A table of density, formation energy and band gap for crystals that contain lead

We start with a table of 16 crystals that contain lead. Its columns show the density, formation energy and band gap, each calculated with VASP at the PBE level.

```
crystal,density (g/cm³),formation energy (eV/atom),band gap (eV)
PbZrO3 (P4mm),7.683,-2.497,2.227
WMoPb2O8 (I-4),7.285,-1.905,2.980
SiGe2PbO8 (P3),3.632,-1.593,1.684
MgPb2SeS2 (Imm2),6.383,-0.761,0.743
PtPbBr6 (R-3m),4.356,-0.624,1.099
Ba2Pb (Pnma),5.752,-0.544,0.000
Pb3TeSe2 (P-3m1),7.906,-0.512,0.572
Na2PbPBr (Cmmm),4.082,-0.473,0.000
Cd5Pb3Te8 (Cm),6.114,-0.358,0.974
Cu2GePbSe4 (I-4),5.730,-0.226,0.000
Cd3Pb (R-3m),8.743,0.039,0.000
Cu5AgPb2 (Amm2),10.240,0.183,0.000
Ir6GePb (P-6m2),18.910,0.331,0.000
GeSn2Pb4C (P3m1),7.221,0.624,0.000
Pb3P2N2 (Pm),7.175,0.663,0.000
Sn3Pb2C5 (C2),7.903,1.021,0.000
```

Of the crystals in the table, Sn3Pb2C5 has the highest formation energy, at 1.021 eV/atom, and PbZrO3 has the lowest, at -2.497 eV/atom. Broadly speaking, where the formation energy is higher, the band gap is smaller. Compare Cd5Pb3Te8 with Ba2Pb. Although Cd5Pb3Te8 has the higher formation energy of the two (-0.358 eV/atom and -0.544 eV/atom), its band gap of 0.974 eV is larger than the 0.000 eV of Ba2Pb.

Bear in mind that these calculations cannot show whether every one of these crystals can be made. Some of them exist only on paper.